## Crystals of space group P-6m2 that contain nitrogen: volume per atom and density

Here are 9 crystals of space group P-6m2 that contain nitrogen. Their volume per atom and density were calculated with PBE+D3(BJ) in GPAW 26.7.0. The mean atomic mass column is taken from the formula, not calculated.

```
crystal    mean atomic mass (u)  volume per atom (Å³)  density (g/cm³)
FeB3N4                       18                10.155            2.949
AlB2N3                       15                10.510            2.380
TiBeN2                       21                11.056            3.188
ZnSiN2                       30                11.519            4.378
AlPN2                        21                12.210            2.923
AlB2PN2                      18                12.852            2.317
CdSiN2                       42                14.216            4.921
TaMoN2Cl2                    63                14.540            7.154
HgSiN2                       64                14.540            7.329
```

A larger volume per atom usually goes with a higher mean atomic mass. One exception is AlB2PN2. Its volume per atom is larger than that of TiBeN2 (12.852 Å³ vs 11.056 Å³), but its mean atomic mass is lower (18 u vs 21 u). The volume per atom grows steadily down the group: ZnSiN2 11.519 Å³, CdSiN2 14.216 Å³, HgSiN2 14.540 Å³.